Density of states near the Fermi level and work function for a set of films with (100) faces

VASP 6.6.1 calculations with PBEsol gave the density of states near the Fermi level and work function of the 13 films with (100) faces in the table.

```
crystal	crystal structure	film	DOS within 0.2 eV of the Fermi level (states/eV per atom)	work function (eV)
CoPd(100)	Pmmn	9.2 Å	1.075	4.52
Hf10Hg2Pd3(100)	–	8 Å, Hg at the surface	1.046	3.53
WSiGe(100)	C2/m	4.0 Å	0.994	4.52
Zr2InCo2(100)	P4/mbm	3.5 Å	0.782	3.32
Ta3NbN4(100)	Imm2	5.9 Å	0.602	4.36
Ge2Sn(100)	–	9 Å, Ge at the surface	0.546	4.38
ZrHf3Si4(100)	–	14 Å, Zr at the surface	0.533	2.68
CoRuSi2(100)	P2_1	13.7 Å	0.524	4.53
CaSb2(100)	Cmcm	6.8 Å	0.516	3.74
In2Hg(100)	I4/mmm	6.8 Å	0.515	4.20
GaSb(100)	I-4m2	8.2 Å	0.389	4.56
Zr5C2N3(100)	C2/m	3.6 Å	0.372	2.77
CuAg2Sn(100)	P2_1/m	9.8 Å	0.272	4.46
```

No consistent trend links work function and density of states near the Fermi level in these data. For WSiGe(100), the work function is 4.52 eV and the density of states near the Fermi level is 0.994 states/eV per atom. For CoRuSi2(100), they are 4.53 eV and 0.524 states/eV per atom. The work functions nearly agree, while the densities of states near the Fermi level do not.